Crystals of three elements: calculated volume per atom, density and formation energy

This screening covered 7 crystals of three elements. Their volume per atom, density and formation energy were computed with r2SCAN in VASP and are collected in the table. The mean atomic mass is not a calculated result. It follows directly from the chemical formula.

| crystal | mean atomic mass (u) | volume per atom (Å³) | density (g/cm³) | formation energy (eV/atom) |
|---|---|---|---|---|
| Al3GaSe4 (I-42m) | 58.3 | 23.778 | 4.07 | -0.405 |
| GaCu2Ag (P4/mmm) | 76.2 | 13.744 | 9.20 | 0.002 |
| Zn3CdO4 (I-42m) | 46.6 | 12.883 | 6.00 | -1.519 |
| Al2Cl3F3 (Fmmm) | 27.2 | 17.200 | 2.62 | -2.595 |
| Zn3BN3 (P4/mmm) | 35.6 | 10.419 | 5.67 | -0.158 |
| CuBiBr4 (R-3m) | 98.7 | 28.663 | 5.72 | -0.532 |
| GeSnTe4 (Cmc2_1) | 117.0 | 33.066 | 5.87 | -0.064 |

On the whole, the higher the mean atomic mass, the larger the volume per atom. Zn3CdO4 goes against the trend when set beside Al2Cl3F3. Its mean atomic mass is higher, 46.6 u against 27.2 u, while its volume per atom is smaller, 12.883 Å³ against 17.200 Å³. At the two ends of the volume per atom range stand GeSnTe4, at the top with 33.066 Å³, and Zn3BN3, at the bottom with 10.419 Å³.